The density of states near the Fermi level and work function of 8 sheets that contain tellurium were calculated with PBE. The program was VASP. The results are in the table. The crystal structures were relaxed beforehand with PBEsol.

| crystal | DOS within 0.2 eV of the Fermi level (states/eV per atom) | work function (eV) |
|---|---|---|
| CrTe2 | 0.580 | 5.0 |
| NbMoTe4 | 0.721 | 5.0 |
| TaWTe4 | 0.662 | 4.9 |
| TiMoTe4 | 0.681 | 4.8 |
| HfVTe4 | 0.508 | 4.8 |
| TiVTe4 | 0.554 | 4.7 |
| ReMoTe4 | 0.359 | 4.4 |
| MnGeP2Te6 | 0.535 | 4.3 |

The density of states near the Fermi level and the work function mostly rise together. A crystal with a higher density of states near the Fermi level usually has a larger work function. Compare TiMoTe4 and CrTe2. The density of states near the Fermi level is higher for TiMoTe4, 0.681 states/eV per atom against 0.580 states/eV per atom. Still, the work function of TiMoTe4 is smaller, 4.8 eV against 5.0 eV.